# Crystals that contain zinc: mean nearest-neighbour distance, band gap and effective hole mass

The table lists mean nearest-neighbour distance, band gap and effective hole mass for 7 crystals that contain zinc, calculated with PBE+D3 in CP2K 2026.2.

```
crystal,structure,mean nearest-neighbour distance (Å),band gap (eV),hole mass (mₑ)
Zn2Cd2Te3S,Cm,2.57,0.442,0.15
Zn3HgTe4,P3m1,2.68,0.460,0.16
MgZn3HgTe5,R3m,2.69,0.536,0.20
ZnS,P6_3mc,2.34,2.106,0.40
MgZn3O4,Cm,1.99,1.244,0.64
ZnSnO2,P4mm,2.09,1.522,1.06
MgZnSn2O4,I4mm,2.09,1.533,1.46
```

Crystals with a larger band gap tend to have a larger effective hole mass as well. The tendency does not hold for ZnS compared with ZnSnO2. With band gap values of 2.106 eV and 1.522 eV, their effective hole masses are 0.40 mₑ and 1.06 mₑ, so the effective hole mass of ZnS is smaller. Of the crystals listed, 3 contain tellurium. Their mean band gap is 0.479 eV, against 1.601 eV for the others. The band gap ranges from 0.442 eV for Zn2Cd2Te3S to 2.106 eV for ZnS. PBE+D3 usually underestimates band gaps relative to measurement.